The table lists distance to the site's neighbours and change in volume per atom for 12 point defects in crystals that contain silicon, calculated with PBEsol in the unnamed plane-wave code.

```
crystal	crystal structure	defect	mean distance to neighbours (Å)	change in volume (%)
HfSiO4	Cmmm	25% P	2.34	17.38
Si2Sn	Cm	Ga-doped, cell of 36 atoms	2.46	-1.35
HfSiC2	Cm	P-doped, cell of 32 atoms	2.40	0.03
Mo5SiB2	I4/mcm	5% Cr	2.33	-1.07
Ta3NiSi4	Pm	25% As	2.63	4.59
ZrTi3Si4	Pm	6.25% Al	2.64	0.79
Co3Si	P6_3/mmc	Mn-doped, cell of 24 atoms	2.44	0.70
Ni2SiGe	P2_1/m	25% Co	2.50	-1.00
BaSi2	CdI2 type	16.7% Ta	2.73	-3.37
Nb2Si3C5	P3m1	B-doped, cell of 40 atoms	2.08	0.55
CoSi	P2_13	12.5% Be	2.49	-1.48
Ag2HgSiTe2Se2	C2	Au-doped, cell of 32 atoms	2.67	-1.00
```

The distance to the site's neighbours does not follow the change in volume per atom in any clear way.